VASP calculations at the PBE level supplied the distance to the site's neighbours and change in volume per atom of the 17 point defects in crystals that contain germanium collected here.

| crystal | crystal structure | defect | mean distance to neighbours (Å) | change in volume (%) |
|---|---|---|---|---|
| Si7GeC8 | P3m1 | 4.76% P | 1.84 | -0.4 |
| SiGeO4 | I-4 | Ga-doped, cell of 30 atoms | 1.84 | 2.8 |
| SiGe5N8 | Pm | 6.25% O | 1.91 | 1.8 |
| Si3GeC4 | P-43m | In-doped, cell of 32 atoms | 2.15 | 2.1 |
| GePbO4 | Cmmm | Bi-doped, cell of 24 atoms | 2.19 | 1.2 |
| Si7GeC6 | Imm2 | 14.3% In | 2.24 | 7.4 |
| Si5GeN8 | Pm | S-doped, cell of 28 atoms | 2.32 | 2.9 |
| Si2Ge | P3m1 | 12.5% P | 2.33 | -1.2 |
| Si5Ge | P2/m | Al-doped, cell of 24 atoms | 2.44 | 1.2 |
| SiGe2 | Cmcm | As-doped, cell of 24 atoms | 2.51 | 1.5 |
| Si5Ge3 | P3m1 | Sb-doped, −3% biaxial strain in the (0001) plane, cell of 32 atoms | 2.58 | 1.0 |
| SiGe3 | P3m1 | In-doped, cell of 36 atoms | 2.61 | 1.6 |
| W3MoSi7Ge | Amm2 | Ti-doped, cell of 24 atoms | 2.63 | 0.4 |
| CoGe | P2_13 | Cu-doped, cell of 32 atoms | 2.68 | 0.9 |
| SiGeSn2 | Pmm2 | 12.5% As | 2.69 | -1.5 |
| GeS | R3m | 25% Sb, −3% biaxial strain in the (0001) plane | 2.75 | 11.4 |
| Mg2Ge | antifluorite | Sb-doped, cell of 24 atoms | 2.96 | 2.4 |

In this table, change in volume per atom and distance to the site's neighbours show no clear relation. Across the table, changes in volume per atom run from -1.5 % for SiGeSn2 with 12.5% As to 11.4 % for GeS with 25% Sb.